I calculated the bulk modulus, transverse speed of sound and Young's modulus of 10 crystals that contain fluorine with SevenNet-0 in SevenNet, and the table below lists the results. The mean atomic mass is not a result of the calculations. It follows from the formula.

| crystal | structure | bulk modulus (GPa) | transverse speed of sound (km/s) | Young's modulus (GPa) | mean atomic mass (u) |
|---|---|---|---|---|---|
| CsInPb2F6 | R3 | 16.7 | 1.02 | 16 | 78 |
| BaPbF6 | R-3m | 44.6 | 1.47 | 34 | 57 |
| RbHgCO3F | P-6m2 | 49.3 | 1.65 | 40 | 52 |
| BaPb3HF7 | Amm2 | 53.5 | 1.68 | 51 | 74 |
| Cs4SnPb3F12 | Im-3m | 40.0 | 1.71 | 42 | 75 |
| Ba3Mg2HgB3O9F3 | R3 | 70.3 | 1.98 | 52 | 43 |
| FeTeO4F | C2/c | 44.5 | 2.45 | 64 | 38 |
| Mn3ZnF8 | P2/m | 82.2 | 2.60 | 72 | 32 |
| CaMg7O2F12 | Pm | 79.6 | 3.69 | 108 | 21 |
| LiMgAlF6 | P-31c | 79.6 | 3.97 | 122 | 19 |

Crystals with a higher Young's modulus mostly have a higher transverse speed of sound as well, though not in every case. One exception is BaPb3HF7: its Young's modulus is higher than that of Cs4SnPb3F12 (51 GPa against 42 GPa), yet its transverse speed of sound is lower (1.68 km/s against 1.71 km/s). Some of these crystals exist only on paper, and nothing in these calculations tells me whether they can be made.